Calculated bulk modulus and longitudinal speed of sound for crystals that contain bismuth

This table gives the bulk modulus and longitudinal speed of sound of 17 crystals that contain bismuth. The values are results of calculations with PET-OMAD-S in UPET.

```
crystal               bulk modulus (GPa)  longitudinal speed of sound (km/s)
GaIr2Bi (P-6m2)                   147.52                                 3.7
Li2NbBiO6 (R-3)                   118.55                                 5.9
PtBi (NiAs type)                  110.27                                 3.2
Bi2SO2 (P-3m1)                    102.20                                 4.2
YSc3Ni4Bi4 (P-43m)                 94.00                                 4.4
V2GaBiO8 (P-1)                     87.13                                 4.8
YPdBi (half-Heusler)               82.48                                 3.9
Y2GaSn2Bi (Amm2)                   61.20                                 3.4
LuScBiSb (R3m)                     55.69                                 3.2
GeBiTe2 (R-3m)                     51.91                                 3.1
Ga5Bi3P2 (Imm2)                    50.42                                 3.6
Bi3Sb2Te5 (R-3m)                   46.64                                 2.8
Sr2Hf2Pb2Bi (Cc)                   44.63                                 2.7
TlBiS2 (R-3m)                      43.02                                 3.1
Tl2Bi2TeSe3 (Cm)                   35.49                                 2.7
Ca3Bi2 (P-3m1)                     31.78                                 3.1
K2Bi4S7 (C2/c)                     20.20                                 2.5
```

Crystals with a higher bulk modulus tend to have a higher longitudinal speed of sound as well. The rule is not strict. Not every pair follows this. GaIr2Bi has a bulk modulus of 147.52 GPa, and V2GaBiO8 one of 87.13 GPa. The longitudinal speed of sound of GaIr2Bi is lower, however, at 3.7 km/s compared with 4.8 km/s.